**Densities for a set of crystals of two elements**

For 15 crystals of two elements, the following table gives the densities as calculated with PBE in VASP 6.6.1. The column for mean atomic mass comes from the formula alone and not from the calculations.

| crystal | density (g/cm³) | mean atomic mass (u) |
|---|---|---|
| BSe (NiAs type) | 5.55 | 45 |
| Os3N (Cu3Au type) | 18.10 | 146 |
| Pb4O (Pm-3m) | 6.55 | 169 |
| RuB5 (F-43m) | 5.86 | 26 |
| CsAl2 (cubic Laves) | 3.49 | 62 |
| ScW3 (Cu3Au type) | 14.26 | 149 |
| Ge3N4 (P6_3/m) | 5.12 | 39 |
| ZnCu3 (Pm-3n) | 8.28 | 64 |
| TiB6 (Pm-3m) | 2.81 | 16 |
| Sr3Zn (Cu3Au type) | 3.29 | 82 |
| KAl2 (fluorite) | 1.46 | 31 |
| Rh3Os5 (Fmm2) | 18.44 | 157 |
| Sb2As (cubic Laves) | 6.52 | 106 |
| Al6Ir (R-3) | 5.52 | 51 |
| Be2P (Cc) | 2.34 | 16 |

Rh3Os5 has the highest density in the table, 18.44 g/cm³, and KAl2 has the lowest, 1.46 g/cm³. In most cases, a crystal with a higher density also has a higher mean atomic mass. The tendency does not hold for RuB5 and Sr3Zn. With 5.86 g/cm³ against 3.29 g/cm³, RuB5 has the higher density, yet its mean atomic mass is lower: 26 u against 82 u. Density equals mean atomic mass over volume per atom. For Sr3Zn the volume term is 41.5 Å³, for RuB5 it is 7.3 Å³, and this larger volume makes Sr3Zn the less dense crystal despite its heavier atoms. Although Pb4O and Sb2As share almost the same density (6.55 g/cm³ and 6.52 g/cm³), their mean atomic mass is clearly different, 169 u and 106 u.